Calculated mean nearest-neighbour distance, electron affinity, minimum direct gap and surface energy of films that contain oxygen

In the table, 10 films that contain oxygen are listed together with their mean nearest-neighbour distance, electron affinity, minimum direct gap and surface energy, obtained from PBEsol calculations performed in VASP.

| crystal | crystal structure | film | mean nearest-neighbour distance (Å) | electron affinity (eV) | minimum direct gap (eV) | surface energy (J/m²) |
|---|---|---|---|---|---|---|
| MgSiO3(100) | C2/m | 18.5 Å | 1.7090 | 3.31 | 4.591 | 0.246 |
| ZrHfO4(010) | Pmmn | 7.1 Å | 2.0062 | 2.37 | 3.542 | 1.143 |
| CaO(001) | rock salt | 14.3 Å | 2.3550 | 1.04 | 3.065 | 0.722 |
| SrHf2PbO6(100) | I-42m | 11.4 Å | 2.1146 | 2.78 | 2.960 | 1.277 |
| TiO2(100) | C2/m | 11.7 Å | 1.8401 | 4.76 | 2.926 | 0.794 |
| ZrGeO4(010) | P2_1/c | 9.3 Å | 1.8711 | 4.76 | 2.855 | 1.055 |
| Ga2O3(0001) | R-3c | 13.4 Å | 1.8946 | 4.15 | 2.806 | 1.108 |
| Mg2ZnO3(001) | Immm | 13.5 Å | 2.0599 | 2.92 | 1.445 | 2.199 |
| PbGeO3(001) | C2/m | 13.4 Å | 1.9491 | 4.09 | 1.398 | 0.353 |
| Al2CO(11-20) | R3m | 6.5 Å | 1.8625 | 4.70 | 0.314 | 1.472 |

The mean nearest-neighbour distances roughly run against the electron affinities, with the smaller mean nearest-neighbour distances found mostly among the crystals of larger electron affinity. This does not hold for ZrGeO4(010) compared with MgSiO3(100). With a larger electron affinity, 4.76 eV versus 3.31 eV, ZrGeO4(010) nonetheless has a larger mean nearest-neighbour distance, 1.8711 Å versus 1.7090 Å.